# Table of band gaps for crystals of space group I4/m that contain oxygen

We calculated the band gaps of 14 crystals of space group I4/m that contain oxygen. The method was PBE. The program was GPAW 26.7.0. The results are collected in the table below. All structures had been relaxed in advance. That relaxation used PBEsol, a different method. The mean atomic mass was not computed by the program. It is simply worked out from the formula.

| crystal | mean atomic mass (u) | band gap (eV) |
|---|---|---|
| Sr2TiSnO6 | 44 | 3.1 |
| Ca2HfRuO6 | 46 | 0.0 |
| Sr2ZrRuO6 | 46 | 0.0 |
| ZnIn2GeO6 | 46 | 0.3 |
| Sr2MgWO6 | 48 | 3.1 |
| Sr2RuSnO6 | 49 | 0.0 |
| Sr2HfTiO6 | 50 | 2.8 |
| Lu2ScAlO6 | 52 | 3.7 |
| Ca2TaBiO6 | 57 | 2.4 |
| Sr2HfSnO6 | 57 | 4.3 |
| La2InRuO6 | 59 | 0.0 |
| Ba2CaWO6 | 59 | 3.0 |
| PbTiO3 | 61 | 2.3 |
| PbZrO3 | 69 | 2.3 |

Sorting the crystals by mean atomic mass does not sort them by band gap. No clear link between the two appears here. Now split the table into two groups. 4 crystals contain ruthenium. Their mean band gap is 0.0 eV. The remaining crystals have a mean band gap of 2.7 eV.